## A comparison of maximum shift of a host atom, defect formation energy and outward shift of the neighbours for point defects in crystals that contain arsenic

This table gives calculated values of the maximum shift of a host atom, defect formation energy and outward shift of the neighbours for 9 point defects in crystals that contain arsenic, with every calculation done in VASP 6.6.1 at the r2SCAN level.

\begin{tabular}{lrrrrr}
\hline
crystal & crystal structure & defect & max. shift of a host atom (Å) & defect formation energy (eV) & mean outward shift of neighbours (Å) \\
\hline
GaAlAs2 & P3m1 & Al vacancy (site 2 of 3), cell of 35 atoms & 0.19 & 4.41 & -0.175 \\
Al2AsP & P3m1 & As vacancy (site 2 of 3), cell of 47 atoms & 0.41 & 4.39 & -0.199 \\
AlGa4As5 & Cm & As vacancy (site 3 of 5), cell of 29 atoms & 0.70 & 3.92 & -0.216 \\
Ga5InAs6 & Cm & Ga vacancy (site 4 of 5), cell of 23 atoms & 0.24 & 3.47 & -0.160 \\
In2AsP & P-4m2 & P vacancy, cell of 31 atoms & 0.25 & 3.04 & -0.224 \\
In4Sb2AsP & R3m & As vacancy, cell of 31 atoms & 0.93 & 2.49 & -0.260 \\
GaB2As3 & Imm2 & As-on-Ga antisite, cell of 30 atoms & 0.20 & 2.49 & 0.136 \\
Al4GaSb2As3 & Imm2 & As-on-Al antisite (next to 2 As and 2 Sb), cell of 30 atoms & 0.24 & 2.10 & 0.129 \\
Tl3AsSe3 & R3m & Se vacancy, cell of 27 atoms & 0.68 & 1.59 & -0.636 \\
\hline
\end{tabular}

- Of all the crystals in the table, the As-on-Ga antisite in GaB2As3 has the largest outward shift of the neighbours at 0.136 Å, while the Se vacancy in Tl3AsSe3 has the smallest outward shift of the neighbours at -0.636 Å.
- The outward shift of the neighbours and the maximum shift of a host atom appear to be inversely linked, since a larger outward shift of the neighbours generally comes with a smaller maximum shift of a host atom in this set.
- An example that breaks the trend is the As-on-Al antisite in Al4GaSb2As3, whose outward shift of the neighbours of 0.129 Å is larger than the -0.175 Å of the Al vacancy in GaAlAs2, but whose maximum shift of a host atom of 0.24 Å is larger than the 0.19 Å of the Al vacancy in GaAlAs2.

It is assumed that the defects are neutral, and the energies correspond to exchanging atoms with the pure elements.